# Change in volume per atom and distance to the site's neighbours computed for point defects in crystals that contain silver

This table lists the change in volume per atom and distance to the site's neighbours of 11 point defects in crystals that contain silver, calculated with GFN1-xTB in tblite.

| crystal | crystal structure | defect | change in volume (%) | mean distance to neighbours (Å) |
|---|---|---|---|---|
| Ag | fcc | 6.25% Au | 0.4 | 3.00 |
| CuAgHgI4 | P222 | Sb-doped, cell of 28 atoms | 1.4 | 2.92 |
| Ag3Br2Cl | P-3m1 | Zn-doped, cell of 24 atoms | 0.4 | 2.90 |
| Ag2BrCl | R-3m | 12.5% Zn, −1.5% biaxial strain in the (0001) plane | 0.5 | 2.89 |
| AgCl | rock salt | 25% Hg | 5.8 | 2.84 |
| AgI | I4/mmm | Te-doped, −0.8% biaxial strain in the (001) plane, cell of 32 atoms | 0.3 | 2.83 |
| ZnAg2I4 | Pmn2_1 | Hg-doped, cell of 28 atoms | 0.1 | 2.81 |
| Ag4Br3Cl | Pm-3m | Li-doped, cell of 32 atoms | −1.4 | 2.76 |
| MgAg6Cl8 | Fm-3m | Se-doped, cell of 30 atoms | −0.3 | 2.69 |
| AgBr | wurtzite | Cl-doped, cell of 48 atoms | −0.5 | 2.64 |
| Cu5AgI6 | Pm | 8.33% Te | −1.4 | 2.58 |

Although their distance to the site's neighbours is almost equal, 2.84 Å for AgCl with 25% Hg and 2.83 Å for Te-doped AgI, the change in volume per atom differs markedly: 5.8 % against 0.3 %. The distance to the site's neighbours and the change in volume per atom broadly increase together: where the distance to the site's neighbours is larger, the change in volume per atom is usually larger. One case that departs from this is Ag with 6.25% Au, whose distance to the site's neighbours of 3.00 Å exceeds the 2.84 Å of AgCl with 25% Hg, while its change in volume per atom of 0.4 % is smaller than the 5.8 % of AgCl with 25% Hg.